For 17 crystals that contain antimony, the following table gives the band gaps. These values come from calculations with HSE06@PBE, carried out in GPAW. Before these calculations, the crystal structures had been relaxed with a different method, namely rev-vdW-DF2. The mean atomic mass given in the table is not a result of the calculations but follows directly from the chemical formula.

```
crystal	structure	band gap (eV)	mean atomic mass (u)
Ge2SbAsTe5	P3m1	0.394	108.9
GeBi2Sb2Te7	P-3m1	0.524	135.6
AlGe2SbSe5	P3m1	0.626	76.5
YGeSb3Te7	P3m1	0.629	118.3
GeBiSbTe4	P2_1/m	0.669	130.5
BiSbSe2S	Cm	0.700	104.1
GeBi2Sb2S7	P-3m1	0.857	79.9
Bi2Sb2Te3SeS2	Cm	0.860	118.7
BiSbTe2S	Cm	0.870	123.6
GeBi2Sb2S7	P3m1	0.892	79.9
GeBi3SbS7	P3m1	0.968	87.1
Ge2SbSe2I3	Cmcm	1.040	100.7
Tl6SbPO6	Cm	1.154	105.4
AlB3SbN3	Imm2	1.279	27.9
NbPb2SbO6	Pmm2	1.365	72.5
BSbN2	Amm2	1.921	40.1
Sb2O3	Cmcm	2.191	58.3
```

If we order the crystals by band gap, we see that those with a larger band gap mostly have a lower mean atomic mass, though not in every case. Compare BiSbTe2S with AlGe2SbSe5: BiSbTe2S has the larger band gap, 0.870 eV against 0.626 eV, while its mean atomic mass of 123.6 u is higher than the 76.5 u of AlGe2SbSe5. Another case runs against the tendency too. The band gap of Tl6SbPO6 is larger than that of GeBi2Sb2S7 (P-3m1), 1.154 eV as against 0.857 eV, but Tl6SbPO6 shows a higher mean atomic mass, 105.4 u as opposed to 79.9 u. Of all the crystals in the table, Sb2O3 has the largest band gap, at 2.191 eV, whereas Ge2SbAsTe5 has the smallest band gap, at 0.394 eV. A mean band gap of 1.570 eV is found for the 3 crystals that contain oxygen, against 0.873 eV for all the rest. Although GeBi2Sb2S7 (P-3m1) and BiSbTe2S hardly differ in band gap (0.857 eV and 0.870 eV), they are clearly apart in mean atomic mass, the values being 79.9 u for GeBi2Sb2S7 (P-3m1) and 123.6 u for BiSbTe2S.